Point defects in crystals that contain germanium: density of states near the Fermi level, distance to the site's neighbours and change in volume per atom

The table lists density of states near the Fermi level, distance to the site's neighbours and change in volume per atom for 8 point defects in crystals that contain germanium, calculated with PBEsol in GPAW.

```json
[
  {"crystal": "Ge5C3", "crystal structure": "Cm", "defect": "11.1% As", "DOS within 0.4 eV of the Fermi level (states/eV per atom)": 0.175, "mean distance to neighbours (Å)": 2.0232, "change in volume (%)": 5.60},
  {"crystal": "Si4GeC3", "crystal structure": "P-43m", "defect": "16.7% H", "DOS within 0.4 eV of the Fermi level (states/eV per atom)": 0.129, "mean distance to neighbours (Å)": 2.2165, "change in volume (%)": 1.66},
  {"crystal": "Co2NiPdGe4", "crystal structure": "Pm", "defect": "25% Cu", "DOS within 0.4 eV of the Fermi level (states/eV per atom)": 0.359, "mean distance to neighbours (Å)": 2.4475, "change in volume (%)": 1.31},
  {"crystal": "Rb2Zn3GeAs4", "crystal structure": "C222", "defect": "12.5% S", "DOS within 0.4 eV of the Fermi level (states/eV per atom)": 0.164, "mean distance to neighbours (Å)": 2.5124, "change in volume (%)": 0.38},
  {"crystal": "PdGe", "crystal structure": "Pnma", "defect": "Si-doped, cell of 32 atoms", "DOS within 0.4 eV of the Fermi level (states/eV per atom)": 0.281, "mean distance to neighbours (Å)": 2.6058, "change in volume (%)": -0.47},
  {"crystal": "Ge4SnC", "crystal structure": "P3m1", "defect": "In-doped, cell of 24 atoms", "DOS within 0.4 eV of the Fermi level (states/eV per atom)": 0.199, "mean distance to neighbours (Å)": 2.5794, "change in volume (%)": -0.86},
  {"crystal": "WMoSi2Ge2", "crystal structure": "P4mm", "defect": "Cr-doped, cell of 24 atoms", "DOS within 0.4 eV of the Fermi level (states/eV per atom)": 0.206, "mean distance to neighbours (Å)": 2.6187, "change in volume (%)": -1.19},
  {"crystal": "SiGeSn", "crystal structure": "P3m1", "defect": "25% Ga", "DOS within 0.4 eV of the Fermi level (states/eV per atom)": 0.184, "mean distance to neighbours (Å)": 2.4826, "change in volume (%)": -3.39}
]
```

Distance to the site's neighbours ranges from 2.0232 Å for Ge5C3 with 11.1% As to 2.6187 Å for Cr-doped WMoSi2Ge2. By and large, the crystals with the larger distance to the site's neighbours are those with the smaller change in volume per atom. Si-doped PdGe and SiGeSn with 25% Ga break the pattern. The distance to the site's neighbours of Si-doped PdGe is larger (2.6058 Å against 2.4826 Å), but its change in volume per atom is larger (-0.47 % against -3.39 %). Averaged over the 3 crystals that contain carbon, the distance to the site's neighbours is 2.2730 Å. Over the remaining crystals it is 2.5334 Å.